Please find below the formation energy and net spin moment per atom of 7 crystals of space group Pmc2_1, which I calculated with PBEsol in Quantum ESPRESSO. The column for mean atomic mass requires no calculation, since it follows from the formula.

```
crystal,formation energy (eV/atom),net moment per atom (μB),mean atomic mass (u)
Fe2CS,-0.07,0.2,38.94
CrRuAs2,-0.22,0.6,75.73
CrFeAs2,-0.22,0.5,64.42
V2SiGe,-0.29,0.3,50.65
FeCoB2,-0.43,0.3,34.10
MnFeB2,-0.51,0.8,33.10
TiVO4,-2.75,0.2,27.13
```

Crystals with a higher mean atomic mass tend, on the whole, to have a higher formation energy as well. This does not hold for CrRuAs2 and Fe2CS. The mean atomic mass of CrRuAs2 is higher, at 75.73 u against 38.94 u, but its formation energy is lower, at -0.22 eV/atom against -0.07 eV/atom.